## Computed lattice parameter a and density across crystals of space group P3m1 that contain sulfur

Calculated lattice parameter a and density for 10 crystals of space group P3m1 that contain sulfur (GFN1-xTB, tblite). Mean atomic masses were taken from the formulae and are not outputs of the runs. These calculations do not show whether all of these crystals can be made. Some exist only on paper.

```
crystal    a (Å)  mean atomic mass (u)  density (g/cm³)
NbW2MoS8   3.219                    68              6.6
ZrW2S6     3.340                    72              6.6
NbMo3Se7S  3.346                    80              7.0
W4SeS7     3.209                    87              8.3
WMo3Se7S   3.345                    88              7.5
W3MoSe4S4  3.251                    91              8.4
W4Se3S5    3.228                    94              8.9
ZrW3Se5S3  3.359                    94              8.2
W3MoSe5S3  3.265                    95              8.6
W3MoSe6S2  3.277                    99              8.9
```

Most crystals with a higher mean atomic mass have a higher density too, but the trend is not strict. Compare ZrW3Se5S3 with W3MoSe4S4: ZrW3Se5S3 has the higher mean atomic mass (94 u against 91 u) but the lower density (8.2 g/cm³ against 8.4 g/cm³). Density is mean atomic mass over volume per atom. The atoms of ZrW3Se5S3 are heavier than those of W3MoSe4S4, but they occupy 19.2 Å³ each against 18.0 Å³, and that is why ZrW3Se5S3 comes out less dense.